### Calculated density of states near the Fermi level, volume per atom and density of crystals that contain silicon

Calculations with r2SCAN-L, carried out in VASP, gave the density of states near the Fermi level, volume per atom and density of 10 crystals that contain silicon shown in the table.

```
crystal            DOS within 0.2 eV of the Fermi level (states/eV per atom)  volume per atom (Å³)  density (g/cm³)
PtSi (Pnma)                                                              0.2                 15.36            12.06
NiPdSi2 (Pmc2_1)                                                         0.3                 13.54             6.78
HfMoSi2C4 (P3m1)                                                         0.3                 12.31             6.39
TaWSi2C4 (P3m1)                                                          0.3                 11.91             8.17
CoSi2 (fluorite)                                                         0.3                 12.61             5.05
Ti2SiN (P6_3/mmc)                                                        0.4                 12.28             4.66
VMoSi2C4 (P3m1)                                                          0.5                 11.18             4.66
CoSi (Pnma)                                                              0.5                 11.49             6.29
RuSi (Pnma)                                                              0.7                 13.62             7.87
Ru4SiGe (P4/mmm)                                                         1.3                 15.33             9.12
```

- Crystals with a higher density generally had a larger volume per atom, although the trend was not strict.
- For TaWSi2C4 and CoSi2, the relation was reversed: TaWSi2C4 had the higher density (8.17 g/cm³, compared with 5.05 g/cm³), yet its volume per atom (11.91 Å³) was smaller than that of CoSi2 (12.61 Å³).
- Each density followed from the mean atomic mass and the volume per atom. The mass in u was divided by the volume in Å³, and the factor 1.6605 converted the result to g/cm³.